The values in the following table, the mean nearest-neighbour distance and formation energy of 15 crystals that contain sulfur, were obtained from PBE+D3(BJ) calculations in GPAW. The column with the mean atomic mass comes from the formula of each crystal, not from the calculations.

| crystal | structure | mean atomic mass (u) | mean nearest-neighbour distance (Å) | formation energy (eV/atom) |
|---|---|---|---|---|
| Be4TeS7 | F-43m | 32 | 2.113 | -0.4999 |
| VWMo2S8 | P3m1 | 57 | 2.388 | -0.9995 |
| NbVW2S8 | P3m1 | 64 | 2.407 | -1.0159 |
| TiMoSeS3 | P3m1 | 53 | 2.432 | -1.0608 |
| Ti2NbSnS8 | P-1 | 47 | 2.449 | -1.0711 |
| GaAsSe2S2 | Pm | 61 | 2.470 | -0.1928 |
| Ta2W2Se3S5 | P3m1 | 94 | 2.479 | -0.9235 |
| LaNbS4 | Cm | 60 | 2.502 | -1.2483 |
| TaW3Te2S6 | P-6m2 | 98 | 2.505 | -0.7544 |
| NbSeS | P6_3mc | 68 | 2.506 | -1.0195 |
| HfSnS4 | P2/m | 71 | 2.550 | -1.0672 |
| ZrHfS4 | P-6m2 | 66 | 2.567 | -1.4930 |
| ZrSn3Se5S3 | Pm | 78 | 2.621 | -0.6707 |
| Hf3Te2Se2S2 | C2/m | 113 | 2.623 | -1.2646 |
| Sb8Te10SeS | P-1 | 118 | 2.981 | -0.1484 |

The mean nearest-neighbour distance ranges from 2.113 Å for Be4TeS7 up to 2.981 Å for Sb8Te10SeS. Crystals with a larger mean nearest-neighbour distance tend to have a higher mean atomic mass as well. ZrHfS4 and Ta2W2Se3S5 provide a counterexample. The mean nearest-neighbour distance of ZrHfS4 is larger (2.567 Å against 2.479 Å), but the mean atomic mass of ZrHfS4 is lower (66 u against 94 u). The same departure appears when Ti2NbSnS8 is set against VWMo2S8, since Ti2NbSnS8 has the larger mean nearest-neighbour distance of the two (2.449 Å versus 2.388 Å) while its mean atomic mass is lower, at 47 u as opposed to 57 u.